For each of 11 crystals of space group Pnma that contain germanium the table gives formation energy and volume per atom from PBEsol calculations run in VASP 6.6.1.

| crystal | formation energy (eV/atom) | volume per atom (Å³) |
|---|---|---|
| RhGe | -0.5827 | 14.855 |
| PdGe | -0.5053 | 15.833 |
| PtGe | -0.5050 | 16.174 |
| NiGe | -0.3739 | 13.118 |
| IrGe | -0.3356 | 15.455 |
| CoGe | -0.2844 | 12.681 |
| SrInGe | -0.5040 | 26.216 |
| MgGeO3 | -2.1831 | 9.253 |
| TiNiGe | -0.7490 | 13.507 |
| TiSiGe | -0.4082 | 14.762 |
| MoGe2 | -0.2447 | 15.487 |

The volume per atom is largest for SrInGe (26.216 Å³) and smallest for MgGeO3 (9.253 Å³). The table shows no clear relation between formation energy and volume per atom. Close in formation energy (-0.5053 eV/atom, -0.5040 eV/atom), PdGe and SrInGe are clearly apart in volume per atom (15.833 Å³, 26.216 Å³). Going down the group in CoGe 12.681 Å³, RhGe 14.855 Å³, IrGe 15.455 Å³, each substitution increases the volume per atom.